### Calculated electron affinity and band gap for films with (11-20) faces

For 6 films with (11-20) faces, electron affinity and band gap were computed with WC, using SIESTA 5.4.2, and are collected below. No relaxation was part of these runs. The structures had already been relaxed with PBEsol.

| crystal | crystal structure | film | electron affinity (eV) | band gap (eV) |
|---|---|---|---|---|
| ZnCd2Te2Se(11-20) | P3m1 | 4.4 Å | 3.2 | 2.304 |
| Si3Sn(11-20) | R3m | 4.0 Å, H-capped | 3.0 | 2.018 |
| Al4GaAs2P3(11-20) | R3m | 3.9 Å | 3.7 | 2.000 |
| Si(11-20) | P6_3/mmc | 9.6 Å, H-capped | 3.5 | 1.271 |
| Al2TeC(11-20) | R3m | 7.2 Å | 3.8 | 0.751 |
| CaCd2As2(11-20) | P-3m1 | 6.6 Å | 4.0 | 0.306 |

On the whole, electron affinity and band gap move in opposite directions. Where the electron affinity is larger, the band gap is mostly smaller. Compared with Si3Sn(11-20), ZnCd2Te2Se(11-20) has a larger electron affinity, 3.2 eV against 3.0 eV, and nevertheless a larger band gap, 2.304 eV against 2.018 eV. ZnCd2Te2Se(11-20) has the largest band gap of the set, 2.304 eV, while the smallest band gap is that of CaCd2As2(11-20), 0.306 eV.